Calculations with SevenNet-l3i5 in SevenNet gave the density and volume per atom shown here. The table contains 8 crystals that contain antimony. The column with the mean atomic mass comes from the formula alone.

```
crystal                mean atomic mass (u)  density (g/cm³)  volume per atom (Å³)
MnCoBi2Sb2 (Pm)                      129.23            9.229                  23.3
Co2Cu2SbAs (P4mm)                     73.61            8.483                  14.4
NbFeSb (half-Heusler)                 90.17            8.449                  17.7
InNiSb2 (P-4m2)                      104.26            6.136                  28.2
GaB3Sb2As2 (P3m1)                     61.94            5.735                  17.9
AlGa2InSb2AsP (Cm)                    78.83            4.823                  27.1
Al3GaSb2P2 (P-4m2)                    57.02            3.808                  24.9
Rb3SbBr6 (Fm-3m)                      85.76            3.186                  44.7
```

As a rule, a higher density comes with a smaller volume per atom. The trend is clear but not strict. MnCoBi2Sb2 and NbFeSb go against this tendency. MnCoBi2Sb2 has the higher density of the two (9.229 g/cm³ against 8.449 g/cm³). Yet its volume per atom is larger (23.3 Å³ against 17.7 Å³).

Why is MnCoBi2Sb2 denser than NbFeSb? Its atoms are heavier on average, 129.23 u against 90.17 u. The larger volume per atom of MnCoBi2Sb2 does not offset this. Density is mass over volume, so this is the entire reason. Rb3SbBr6 has the largest volume per atom, with 44.7 Å³. Co2Cu2SbAs has the smallest, with 14.4 Å³.